The following table holds the distance to the site's neighbours, maximum gap near the Fermi level and change in volume per atom of 8 antimony-doped crystals. The values come from calculations in VASP 6.6.1 with PBE.

| crystal | crystal structure | defect | mean distance to neighbours (Å) | max. gap near the Fermi level (eV) | change in volume (%) |
|---|---|---|---|---|---|
| Si | P6_3/mmc | Sb-doped, cell of 36 atoms | 2.5882 | 0.4 | 1.5 |
| Si5GeN8 | R-3m | Sb-doped, cell of 28 atoms | 2.0764 | 1.9 | 5.4 |
| Zn2SeS | P-4m2 | Sb-doped, +3% biaxial strain in the (001) plane, cell of 32 atoms | 2.5833 | 1.0 | 1.3 |
| MgZn3O4 | Pm-3m | Sb-doped, cell of 32 atoms | 2.2894 | 0.4 | 5.5 |
| K2Te | Immm | Sb-doped, +1% biaxial strain in the (110) plane, cell of 24 atoms | 3.6241 | 1.2 | 0.1 |
| GeTe | R3m | Sb-doped, +1.6% biaxial strain in the (0001) plane, cell of 32 atoms | 2.9757 | 0.6 | -1.0 |
| ZnCdSn2O6 | R3 | Sb-doped, cell of 40 atoms | 2.0542 | 0.9 | 1.1 |
| Si2PbN4 | I-42d | Sb-doped, cell of 28 atoms | 2.0110 | 0.6 | -0.3 |

In this set, the change in volume per atom does not follow the distance to the site's neighbours in any clear way. Sb-doped MgZn3O4 shows the largest change in volume per atom in the table, 5.5 %. The smallest change in volume per atom, -1.0 %, belongs to Sb-doped GeTe.